**Minimum direct gaps of crystals of two elements**

For 7 crystals of two elements, the minimum direct gaps were calculated with revTPSS. The calculations were run in VASP 6.6.1, and the results are collected in the table below. Before these calculations, all structures were relaxed with PBE+D3(BJ). Mean atomic masses are taken from the formula of each crystal.

| crystal | minimum direct gap (eV) | mean atomic mass (u) |
|---|---|---|
| ZrCl4 (P2/c) | 3.744 | 46.6 |
| SnO (Pmn2_1) | 1.796 | 67.4 |
| FeSe2 (Pnnm) | 1.086 | 71.3 |
| HfS2 (CdI2 type) | 1.829 | 80.9 |
| MoSe2 (R3m) | 1.550 | 84.6 |
| MoSe2 (P6_3/mmc) | 1.460 | 84.6 |
| Sb2Se3 (Pnma) | 0.875 | 96.1 |

The minimum direct gap and the mean atomic mass tend to move in opposite directions. MoSe2 (R3m) and FeSe2 run against this tendency. MoSe2 (R3m) has the larger minimum direct gap (1.550 eV against 1.086 eV), yet its mean atomic mass is higher (84.6 u against 71.3 u). The minimum direct gap ranges from 0.875 eV for Sb2Se3 to 3.744 eV for ZrCl4.